# Calculated work function and density of states near the Fermi level of single layers that contain sulfur

This entry gives the calculated work function and density of states near the Fermi level for 16 single layers that contain sulfur, obtained with r2SCAN in VASP 6.6.1. The crystal structures come from an earlier relaxation with a different method, PBEsol.

```
crystal     work function (eV)  DOS within 0.2 eV of the Fermi level (states/eV per atom)
Mo3Se2S4                   5.4                                                      0.219
VSnSe2S2                   5.9                                                      0.345
ReWS4                      4.4                                                      0.469
ReSeS                      4.5                                                      0.265
Zr2Sn2Se7S                 6.0                                                      0.129
VS2                        5.5                                                      0.740
MnFeP2S6                   5.3                                                      0.415
WSnSe2S2                   5.4                                                      0.281
HfGe3Se6S2                 5.9                                                      0.194
Hf4Te4SeS3                 4.7                                                      0.132
TiSnSe3S                   5.9                                                      0.178
NbWS4                      6.0                                                      0.408
Nb2Se3S                    5.7                                                      0.740
NbMoS4                     6.2                                                      0.439
HfNbMoS6                   5.6                                                      0.553
Nb3Se4S2                   5.1                                                      0.571
```

Among the crystals that contain niobium, 5 in number, the density of states near the Fermi level averages 0.542 states/eV per atom. Among the rest it averages 0.306 states/eV per atom. The table reveals no clear link between the density of states near the Fermi level and the work function.